## Table of defect formation energy and density of states near the Fermi level for point defects in crystals that contain sulfur

r2SCAN+D3(BJ) calculations in GPAW gave the defect formation energy and density of states near the Fermi level listed here for 6 point defects in crystals that contain sulfur.

```
crystal	crystal structure	defect	defect formation energy (eV)	DOS within 0.4 eV of the Fermi level (states/eV per atom)
NbW2MoS8	P-6m2	S vacancy (site 3 of 4), cell of 35 atoms	3.71	0.20
HfTiSe2S2	Pm	S vacancy (next to 1 Hf and 2 Ti), cell of 23 atoms	2.87	0.41
Hf4TaTe4S6	P-3m1	S interstitial, cell of 46 atoms	2.85	0.39
ReMo3S8	Pmm2	S vacancy (site 4 of 4), cell of 23 atoms	1.98	0.19
TiMoS4	P-6m2	S interstitial, cell of 25 atoms	1.90	0.17
Nb2PdS3O3	Cm	O interstitial, cell of 28 atoms	-0.64	0.11
```

Of the crystals listed, the S vacancy in NbW2MoS8 had the highest defect formation energy, 3.71 eV, and the O interstitial in Nb2PdS3O3 the lowest defect formation energy, -0.64 eV. In most pairs of crystals, the one with the higher density of states near the Fermi level also had the higher defect formation energy. The comparison of the S vacancy in HfTiSe2S2 with the S vacancy in NbW2MoS8 ran the other way. With 0.41 states/eV per atom against 0.20 states/eV per atom, the S vacancy in HfTiSe2S2 had the higher density of states near the Fermi level, yet its defect formation energy of 2.87 eV was lower than the 3.71 eV of the S vacancy in NbW2MoS8. Only neutral defects were considered. Their energies assume exchange of atoms with the pure elements.